Below you'll find the maximum gap near the Fermi level and maximum atomic spin moment of 7 point defects in crystals that contain oxygen. Everything was calculated in the unnamed plane-wave code at the PBE0 level. The atomic positions and cells were relaxed with PBEsol first.

\begin{tabular}{lrrrr}
\hline
crystal & crystal structure & defect & max. gap near the Fermi level (eV) & max. spin moment of an atom (μB) \\
\hline
KLaRu2O6 & Amm2 & Sb-doped, cell of 30 atoms & 1.3 & 1.000 \\
CsNbWO6 & Imma & W vacancy, cell of 35 atoms & 2.0 & 0.751 \\
HfSnO4 & P-42\_1m & Hf vacancy, cell of 47 atoms & 2.8 & 0.744 \\
Al4SnO8 & C2/m & Al vacancy (4-fold site), cell of 25 atoms & 3.1 & 0.590 \\
AlAsN2O & Cc & Hg-doped, cell of 30 atoms & 2.9 & 0.367 \\
YNbO4 & P2/c & Y interstitial, cell of 25 atoms & 3.3 & 0.330 \\
LuAsO4 & I4\_1/amd & Ge-doped, cell of 48 atoms & 5.1 & 0.199 \\
\hline
\end{tabular}

Crystals with a larger maximum atomic spin moment mostly have a smaller maximum gap near the Fermi level. One exception is the Al vacancy in Al4SnO8 against Hg-doped AlAsN2O: the Al vacancy in Al4SnO8 has the larger maximum atomic spin moment (0.590 μB versus 0.367 μB), but its maximum gap near the Fermi level is larger, 3.1 eV versus 2.9 eV.